I ran 10 crystals that contain titanium through SIESTA at the BLYP level. The table gives their density of states near the Fermi level and Fermi velocity. All crystal structures come from an earlier relaxation with PBEsol. The mean atomic mass isn't a calculated result. It follows from the formula.

| crystal | structure | DOS within 0.2 eV of the Fermi level (states/eV per atom) | mean atomic mass (u) | mean Fermi velocity (×10⁵ m/s) |
|---|---|---|---|---|
| TiFeSb | half-Heusler | 0.94 | 75 | 2.11 |
| TiAlRu2 | P4/mmm | 0.57 | 69 | 4.41 |
| Ti2Co | I4/mmm | 0.87 | 52 | 2.80 |
| TiRh3 | Cu3Au type | 0.90 | 89 | 4.18 |
| Ti2CoCu | P4/mmm | 1.29 | 55 | 2.31 |
| ZrTiN2 | P4/mmm | 0.41 | 42 | 7.32 |
| TiNb2Re | P2/m | 1.01 | 105 | 4.15 |
| TiTaCN | R3m | 0.33 | 64 | 6.73 |
| TiCu2Au | P4/mmm | 0.76 | 93 | 2.66 |
| ZrTiN2 | P-6m2 | 0.28 | 42 | 4.16 |

Of all these crystals, Ti2CoCu has the highest density of states near the Fermi level and ZrTiN2 (P-6m2) the lowest. The values are 1.29 states/eV per atom and 0.28 states/eV per atom. If you sort by Fermi velocity, the density of states near the Fermi level mostly drops as you go. A higher Fermi velocity tends to mean a lower density of states near the Fermi level. TiAlRu2 and ZrTiN2 (P-6m2) go against this. TiAlRu2 has the higher Fermi velocity of the two (4.41 ×10⁵ m/s against 4.16 ×10⁵ m/s), but its density of states near the Fermi level is higher: 0.57 states/eV per atom against 0.28 states/eV per atom. TiRh3 does not follow the tendency either, compared with TiCu2Au. Its Fermi velocity is higher, at 4.18 ×10⁵ m/s against 2.66 ×10⁵ m/s. Its density of states near the Fermi level is higher, though, at 0.90 states/eV per atom against 0.76 states/eV per atom. Of these crystals, 3 contain nitrogen. Their mean density of states near the Fermi level is 0.34 states/eV per atom, against 0.91 states/eV per atom for the rest. Compare TiRh3 and ZrTiN2 (P-6m2). Their Fermi velocities are close, 4.18 ×10⁵ m/s and 4.16 ×10⁵ m/s. Their densities of states near the Fermi level, 0.90 states/eV per atom and 0.28 states/eV per atom, are clearly apart.